For 7 sheets that contain tungsten, the electron affinity, ionisation energy and band gap were obtained from PBE calculations in CP2K and are collected in the following table. The atomic positions and cell parameters had been optimized with rev-vdW-DF2 before these calculations were performed.

| crystal | form | electron affinity (eV) | ionisation energy (eV) | band gap (eV) |
|---|---|---|---|---|
| WBr2O2 | 2 layers | 6.063 | 6.75 | 0.7 |
| WTe2 | 4 layers | 2.890 | 3.91 | 1.0 |
| WMoTe4 | single layer | 3.569 | 4.68 | 1.1 |
| WO2 | parallel, O over a hollow | 5.092 | 6.29 | 1.2 |
| WSe2 | 2 layers | 3.524 | 4.94 | 1.4 |
| WS2 | single layer | 3.800 | 5.70 | 1.9 |
| WO2F2 | single layer | 6.794 | 8.82 | 2.0 |

- The largest electron affinity in the table is found for WO2F2 (6.794 eV), and the smallest for WTe2 (2.890 eV).
- In most cases, the ionisation energy is higher where the electron affinity is larger.
- This tendency does not hold for WMoTe4 and WSe2. Although WMoTe4 has the larger electron affinity of the two (3.569 eV against 3.524 eV), its ionisation energy, 4.68 eV, is lower than that of WSe2, 4.94 eV.